# Crystals that contain niobium: Debye temperature and Poisson's ratio

Listed below are 10 crystals that contain niobium with their Debye temperature and Poisson's ratio. These are calculated values, obtained with MACE-MPA-0 in MACE 0.3.16.

| crystal | structure | elastic Debye temperature (K) | Poisson's ratio |
|---|---|---|---|
| NbVNi6 | C2/m | 491.25 | 0.3012 |
| Lu2ScNbO7 | Cm | 343.45 | 0.3447 |
| TiNb3 | P2/m | 191.14 | 0.4421 |
| TaNbP2 | C2/m | 358.76 | 0.3106 |
| NbAlCoPt | Pmmm | 347.81 | 0.3443 |
| NbWMo2 | P4/mmm | 414.84 | 0.3251 |
| NbCrO4 | Cmmm | 624.17 | 0.3121 |
| LiNbO3 | cubic perovskite | 657.80 | 0.2992 |
| Ta2NbN5 | Cmc2_1 | 432.43 | 0.3365 |
| MgNb2O6 | C2/m | 446.57 | 0.3126 |

There is a general tendency for the Poisson's ratio to be lower where the Debye temperature is higher. For Ta2NbN5 and TaNbP2 the tendency is reversed. The Debye temperature is 432.43 K for Ta2NbN5 and 358.76 K for TaNbP2, while the Poisson's ratio is 0.3365 and 0.3106, so that the Poisson's ratio of Ta2NbN5 is higher despite its higher Debye temperature. The highest Poisson's ratio belongs to TiNb3 (0.4421), and the lowest Poisson's ratio to LiNbO3 (0.2992).